The table lists the elastic constant C12, elastic constant C11 and Young's modulus of 19 crystals of four elements. We calculate all values with SevenNet-l3i5+D3(BJ) in SevenNet 0.13.0.

```
crystal                C12 (GPa)  C11 (GPa)  Young's modulus (GPa)
Sc2AlInO6 (P-6m2)            172     269.61                 173.24
InBPN (R3m)                  144     233.04                 100.32
La2ScAlO6 (R-3)              142     291.34                 196.12
MgCdGe2O6 (R3)               140     309.81                 182.87
Be2InN2Cl (P-6m2)            139     346.92                 199.13
ScBe2N2Cl (P-6m2)            120     287.04                 204.36
Na2La2Si3O10 (I4/mmm)         96     164.04                 164.12
GaInCu2O4 (P-3m1)             92     187.62                 120.64
Na2TaNbO6 (R3)                83     216.16                 141.55
AlGaCu2O4 (P-3m1)             80     249.40                 172.23
LaAgSeO (P3m1)                71      88.93                  32.99
Sr2ScBiO6 (P4/mmm)            58     272.12                 171.92
Li2AlGaGe2 (R3m)              50     114.43                  80.55
Zn4Cd3Se3S4 (R3m)             49      86.93                  43.54
Ga3In2As4N (R3m)              41      88.17                  59.25
TiSnSe3S (P3m1)               39     105.86                  45.70
SnSb2Te2Se2 (R3m)             31      71.28                  44.73
KYI2F2 (R3m)                  23      50.20                  31.26
RbInH8N4 (P4/n)                5      26.05                  21.91
```

Most crystals follow one pattern here: the higher the elastic constant C12, the higher the elastic constant C11. The trend breaks for Na2La2Si3O10 and Sr2ScBiO6. Although the elastic constant C12 of Na2La2Si3O10 is higher (96 GPa, compared with 58 GPa for Sr2ScBiO6), the elastic constant C11 of Na2La2Si3O10 is lower (164.04 GPa, compared with 272.12 GPa). At 172 GPa, the elastic constant C12 of Sc2AlInO6 is the highest elastic constant C12 in the table. The lowest elastic constant C12 belongs to RbInH8N4, with 5 GPa. For the elastic constant C12, we find a mean of 123 GPa among the 4 crystals that contain scandium and a mean of 72 GPa among the others.